# Calculated change in volume per atom and distance to the site's neighbours for hafnium-doped crystals

The table below lists the change in volume per atom and distance to the site's neighbours of 10 hafnium-doped crystals, all calculated with rVV10 in the unnamed plane-wave code.

| crystal | crystal structure | defect | change in volume (%) | mean distance to neighbours (Å) |
|---|---|---|---|---|
| WMoTe3S | P3m1 | Hf-doped, cell of 24 atoms | 2.4 | 2.7124 |
| TiS2 | CdI2 type | Hf-doped, cell of 27 atoms | 2.3 | 2.5341 |
| WSe2 | P6_3/mmc | Hf-doped, cell of 24 atoms | 1.8 | 2.6474 |
| MoSe2 | P6_3/mmc | Hf-doped, cell of 24 atoms | 1.8 | 2.6455 |
| TiNb2PtS8 | P3m1 | Hf-doped, cell of 48 atoms | 0.8 | 2.5496 |
| InSe | R3m | Hf-doped, cell of 28 atoms | 0.5 | 2.6250 |
| GeSb4Te6S | P-3m1 | Hf-doped, cell of 36 atoms | 0.3 | 2.9522 |
| Ge2Sb2Te5 | P-3m1 | Hf-doped, cell of 36 atoms | −0.1 | 2.9496 |
| GeSb2Te4 | R3m | Hf-doped, cell of 28 atoms | −0.2 | 2.9508 |
| Bi3SbTe6 | R3m | Hf-doped, cell of 40 atoms | −0.4 | 2.9625 |

In most cases, a larger change in volume per atom goes together with a smaller distance to the site's neighbours. One deviation concerns Hf-doped WMoTe3S and Hf-doped TiNb2PtS8, where the change in volume per atom is larger for Hf-doped WMoTe3S (2.4 %, compared with 0.8 % for Hf-doped TiNb2PtS8) but the distance to the site's neighbours of Hf-doped WMoTe3S (2.7124 Å) is larger than that of Hf-doped TiNb2PtS8 (2.5496 Å). Likewise, Hf-doped WSe2 shows the larger change in volume per atom when compared with Hf-doped InSe (1.8 % and 0.5 %, respectively), but its distance to the site's neighbours is larger (2.6474 Å against 2.6250 Å). Averaged over the 4 entries that contain antimony, the change in volume per atom is −0.1 %, whereas the remaining crystals average 1.6 %.